Mean nearest-neighbour distance and density for a set of crystals with the cubic perovskite structure that contain oxygen

Below are mean nearest-neighbour distance and density for 15 crystals with the cubic perovskite structure that contain oxygen. These are calculated values, obtained with r2SCAN in GPAW. Mean atomic mass comes from the chemical formula, not from the calculations.

```
crystal,mean nearest-neighbour distance (Å),density (g/cm³),mean atomic mass (u)
KNbO3,2.16,4.7,36
TiZnO3,2.06,4.8,32
CaSnO3,2.17,5.3,41
NaSbO3,2.10,5.5,39
CdTiO3,2.08,6.1,42
ZrCdO3,2.21,6.1,50
SrGeO3,2.06,6.3,42
AlInO3,1.99,6.4,38
CaHfO3,2.21,6.5,53
LaMnO3,2.12,6.7,48
BaSnO3,2.24,7.2,61
LaCuO3,2.08,7.3,50
LaAgO3,2.20,7.3,59
BaTaO3,2.22,8.8,73
TaAgO3,2.14,9.0,67
```

The mean nearest-neighbour distance ranges from 1.99 Å for AlInO3 to 2.24 Å for BaSnO3. In most cases, the crystal with the larger mean nearest-neighbour distance also has the higher mean atomic mass. The tendency does not hold for KNbO3 and CdTiO3. Here KNbO3 has the larger mean nearest-neighbour distance, 2.16 Å against 2.08 Å, but a lower mean atomic mass, 36 u against 42 u.